We calculated the distance to the site's neighbours and change in volume per atom of 9 point defects in crystals that contain tin using optB88-vdW as implemented in SIESTA 5.4.2. The table below collects the values.

| crystal | crystal structure | defect | mean distance to neighbours (Å) | change in volume (%) |
|---|---|---|---|---|
| Sn2Se3S | P2_1/m | 12.5% In | 2.773 | −1.8 |
| SiGe2Sn | R3m | 14.3% B | 2.216 | −3.1 |
| IrSn2 | fluorite | 12.5% Ge | 2.712 | −2.2 |
| Sn4Se3S5 | P3m1 | 8.33% Bi | 2.887 | 0.6 |
| CuAu2Sn3 | P-3m1 | 16.7% Sb | 2.876 | 0.8 |
| SnPbO2 | Imma | 12.5% Al | 1.862 | −3.1 |
| CuAg2Sn | P2_1/m | 6.25% Pb, −1.2% biaxial strain in the (001) plane | 3.084 | 3.0 |
| TiSnSe4 | P3m1 | Sb-doped, cell of 24 atoms | 2.888 | −0.1 |
| SnS2 | P6_3mc | 12.5% Hf | 2.593 | −0.3 |

No crystal in the table exceeded the distance to the site's neighbours of CuAg2Sn with 6.25% Pb, which came to 3.084 Å, and none fell below the 1.862 Å of SnPbO2 with 12.5% Al. Broadly, the crystals with the larger changes in volume per atom were also those with the larger distances to the site's neighbours. The tendency did not hold for CuAu2Sn3 with 16.7% Sb and Sb-doped TiSnSe4. Although CuAu2Sn3 with 16.7% Sb had the larger change in volume per atom, 0.8 % against −0.1 %, its distance to the site's neighbours was smaller (2.876 Å against 2.888 Å).